# Defect formation energy and density of states near the Fermi level of point defects in crystals that contain palladium

The table below lists the defect formation energy and density of states near the Fermi level of 17 point defects in crystals that contain palladium, calculated with r2SCAN in GPAW 26.7.0.

| crystal | crystal structure | defect | defect formation energy (eV) | DOS within 0.4 eV of the Fermi level (states/eV per atom) |
|---|---|---|---|---|
| CaPd2P2 | I4/mmm | Pd vacancy, cell of 24 atoms | 0.760 | 0.361 |
| MgPd5P | P4/mmm | Mg-on-P antisite, cell of 28 atoms | 2.212 | 0.429 |
| BaPd2 | cubic Laves | Pd vacancy, cell of 23 atoms | 0.632 | 0.231 |
| CaPd2As2 | I4/mmm | As-on-Pd antisite, cell of 25 atoms | 2.193 | 0.343 |
| PdTe | NiAs type | Pd interstitial, cell of 33 atoms | 1.397 | 0.515 |
| CdPd5As | P4/mmm | Cd interstitial, cell of 29 atoms | 0.774 | 0.277 |
| FePdSi4 | R-3m | Pd vacancy, cell of 23 atoms | 2.783 | 0.355 |
| AuPd | R-3m | H interstitial, cell of 33 atoms | −0.126 | 0.526 |
| TlPd5As | P4/mmm | Tl-on-Pd antisite (12-fold site), cell of 28 atoms | 1.748 | 0.291 |
| CaPd3O4 | Pm-3n | Ca vacancy, cell of 31 atoms | 6.759 | 0.255 |
| Ca2Pd3Ge | R-3m | Ca-on-Ge antisite, cell of 24 atoms | 2.587 | 0.424 |
| PdRuSi4 | R-3m | Si vacancy (10-fold site), cell of 23 atoms | 1.116 | 0.393 |
| LiGa2Pd | Heusler | Li vacancy, cell of 31 atoms | 0.485 | 0.232 |
| SrPd2AsP | I4mm | Sr interstitial, cell of 26 atoms | 3.320 | 0.321 |
| PdSi | Pnma | Si-on-Pd antisite, cell of 32 atoms | 2.018 | 0.305 |
| PdPb2 | I4/mcm | Pb vacancy, cell of 23 atoms | 0.905 | 0.464 |
| CoNiPdSi6 | P3m1 | Pd-on-Ni antisite, cell of 36 atoms | 0.806 | 0.166 |

In this table, the defect formation energy and the density of states near the Fermi level show no clear relation to each other. Each defect is taken as neutral, and its energy is computed for atoms exchanged with the pure elements.